**Table of crystals that contain rhodium with density, longitudinal speed of sound and shear modulus**

The following table holds calculated density, longitudinal speed of sound and shear modulus for 13 crystals that contain rhodium. UPET was used with PET-OMat-S for all of them.

| crystal | density (g/cm³) | longitudinal speed of sound (km/s) | shear modulus (GPa) |
|---|---|---|---|
| NiCuRh4S8 (F-43m) | 5.6 | 5.201 | 29.3 |
| Al4NiCu2Rh (Pmm2) | 6.3 | 5.760 | 50.6 |
| AlRh (R-3m) | 7.6 | 5.917 | 73.9 |
| LaYAl4Rh6 (P6/mmm) | 7.6 | 5.509 | 70.5 |
| Mn4Fe7RhSi4 (P-43m) | 7.7 | 7.332 | 115.9 |
| AlAgRhRu (F-43m) | 9.5 | 5.035 | 49.7 |
| Rh4SnAs (R-3m) | 9.7 | 4.737 | 40.4 |
| Rh2B (Pnnm) | 9.9 | 5.581 | 63.2 |
| CoCuRhMo (I-4m2) | 10.3 | 5.596 | 76.1 |
| CoNiRhRu (Pc) | 10.6 | 5.833 | 105.4 |
| NiRhRu (I4mm) | 11.2 | 6.085 | 130.6 |
| ZnRhIrGe (F-43m) | 12.8 | 4.451 | 45.7 |
| NiPtRh2 (P3m1) | 13.8 | 4.947 | 82.7 |

No crystal in the table has a longitudinal speed of sound above that of Mn4Fe7RhSi4, which is 7.332 km/s. No crystal has one below that of ZnRhIrGe, which is 4.451 km/s. The longitudinal speed of sound and the shear modulus tend to rise together. There may be exceptions. Not every pair follows the trend. For Al4NiCu2Rh, the longitudinal speed of sound is 5.760 km/s and the shear modulus is 50.6 GPa. For NiPtRh2, they are 4.947 km/s and 82.7 GPa. So Al4NiCu2Rh has the higher longitudinal speed of sound but the lower shear modulus.